Computed band gaps for crystals that contain gallium

Calculations with PBE, run in Quantum ESPRESSO 7.5, provide the band gaps of the 10 crystals that contain gallium below. The formula gives the mean atomic mass directly. It is not an outcome of the calculations.

```
crystal       structure  mean atomic mass (u)  band gap (eV)
Ga3InSb4           P3m1                101.38           0.00
Ga3In2Sb2As3       Imm2                 90.71           0.00
AlGa3InAs5          R3m                 72.56           0.00
GaInAsN             R3m                 68.37           0.00
GaInAsN            Pmm2                 68.37           0.00
GaInCd2O5      P6_3/mmc                 54.37           0.29
Al6GaBAs8         P-42m                 52.61           0.73
Ga2In3BN6            Cm                 48.23           0.39
Zn2Ga3InO8           Cm                 41.62           1.18
Mg2AlGaIn2O8         Pm                 35.92           2.19
```

The mean band gap is 1.22 eV for the 3 crystals that contain oxygen and 0.16 eV for all other entries. The table shows a tendency for the mean atomic mass to be lower when the band gap is larger. One exception involves Al6GaBAs8 and Ga2In3BN6. The band gap of Al6GaBAs8 (0.73 eV) exceeds that of Ga2In3BN6 (0.39 eV), while its mean atomic mass (52.61 u) is higher than that of Ga2In3BN6 (48.23 u).